Table of change in volume per atom and distance to the site's neighbours for point defects in crystals that contain carbon

Below are 10 point defects in crystals that contain carbon with their change in volume per atom and distance to the site's neighbours. The values come from calculations with PBE, run in the unnamed plane-wave code.

```
crystal,crystal structure,defect,change in volume (%),mean distance to neighbours (Å)
In2CS,R3m,"Si-doped, cell of 52 atoms",-0.89,1.802
Si8GeC7,Pm,12.5% P,-0.28,1.880
Si6GeC5,Cm,"S-doped, cell of 36 atoms",3.66,2.177
Zr3Ta2C5,R-3m,"W-doped, cell of 30 atoms",-1.53,2.276
HfTa2Nb2C5,R3m,"B-doped, cell of 30 atoms",0.55,2.277
HfC,P6_3mc,"B-doped, cell of 32 atoms",-3.87,2.284
Zr3TiWC5,R3m,16.7% Hf,-0.36,2.301
HfMoC2,P-3m1,"Nb-doped, cell of 36 atoms",-0.70,2.308
Zr2CN,P4/mmm,8.33% Hf,-0.33,2.337
TaNbC,C2/m,"F-doped, +1.5% biaxial strain in the (11-20) plane, cell of 24 atoms",0.01,2.341
```

In this table, the change in volume per atom does not clearly track the distance to the site's neighbours. F-doped TaNbC has the largest distance to the site's neighbours in the table, 2.341 Å. Si-doped In2CS has the smallest distance to the site's neighbours, 1.802 Å.